For 16 crystals that contain nickel I computed the Fermi velocity and volume per atom with PBEsol in VASP. The table gives the results.

| crystal | mean Fermi velocity (×10⁵ m/s) | volume per atom (Å³) |
|---|---|---|
| Ni2HN (P-4m2) | 1.80 | 8.1 |
| Ni3Cu (I4/mmm) | 2.11 | 10.6 |
| NiCu (NiAs type) | 3.40 | 10.8 |
| Fe2CoNi (Heusler) | 1.97 | 11.0 |
| GaNi3 (Fm-3m) | 3.10 | 11.0 |
| LiNiSO (R3m) | 2.74 | 11.0 |
| Co2NiRu (P-6m2) | 2.87 | 11.2 |
| Fe2NiIr (P2/m) | 2.62 | 11.8 |
| NiRu3 (P-6m2) | 4.06 | 12.7 |
| NiSi2 (P4/mmm) | 6.55 | 12.9 |
| TiZn2Ni (P4/mmm) | 3.33 | 13.2 |
| MgNi (CsCl type) | 4.15 | 13.6 |
| Al3Ni (Pmmm) | 7.89 | 13.9 |
| InNi2Sb (Heusler) | 4.73 | 15.6 |
| Ni2BiSb (P-6m2) | 6.07 | 17.9 |
| InNiSn (P3m1) | 7.07 | 19.4 |

Most crystals with a larger volume per atom also have a higher Fermi velocity. This does not hold for Fe2NiIr and NiCu. With 11.8 Å³ against 10.8 Å³, Fe2NiIr has the larger volume per atom, yet its Fermi velocity is lower: 2.62 ×10⁵ m/s against 3.40 ×10⁵ m/s.